Computed maximum atomic spin moment and gap between filled and empty levels, point defects in crystals that contain silicon

This table gives calculated maximum atomic spin moment and gap between filled and empty levels of 13 point defects in crystals that contain silicon. The calculations were done with PBEsol in the unnamed code.

```
crystal   crystal structure                                      defect  max. spin moment of an atom (μB)  gap between filled and empty levels (eV)
In2Si2O7               C2/m                  Ag-doped, cell of 33 atoms                             0.753                                     0.298
SiS2                  I-42d                  Bi-doped, cell of 48 atoms                             0.122                                     0.030
Si3N4                 I-43d                                    8.33% Al                             0.060                                     0.000
Ca3SiO5                 R3m  Ca vacancy (site 1 of 3), cell of 26 atoms                             0.506                                     0.000
Zn2SiO4               I-42d                Zn vacancy, cell of 27 atoms                             0.177                                     0.000
SnSiO4                  I-4                  Sb-doped, cell of 30 atoms                             0.094                                     0.000
MnSi2O5                C2/c                  Al-doped, cell of 32 atoms                             3.889                                     0.000
Hf3SiO8                Immm                  Nb-doped, cell of 48 atoms                             0.317                                     0.000
SiO2                   Ibam                  Ga-doped, cell of 54 atoms                             0.121                                     0.000
MgSiO3                 C2/c                                      25% Sb                             0.181                                     0.000
SiGe            zinc blende                  Nb-doped, cell of 54 atoms                             0.600                                     0.000
HfSiO4             I4_1/amd                   V-doped, cell of 48 atoms                             0.712                                     0.000
TiSiO4                   C2                                     12.5% N                             0.486                                     0.000
```

No consistent trend connects the maximum atomic spin moments to the gaps between filled and empty levels in this set. The largest maximum atomic spin moment belongs to Al-doped MnSi2O5 with 3.889 μB, the smallest maximum atomic spin moment to Si3N4 with 8.33% Al with 0.060 μB.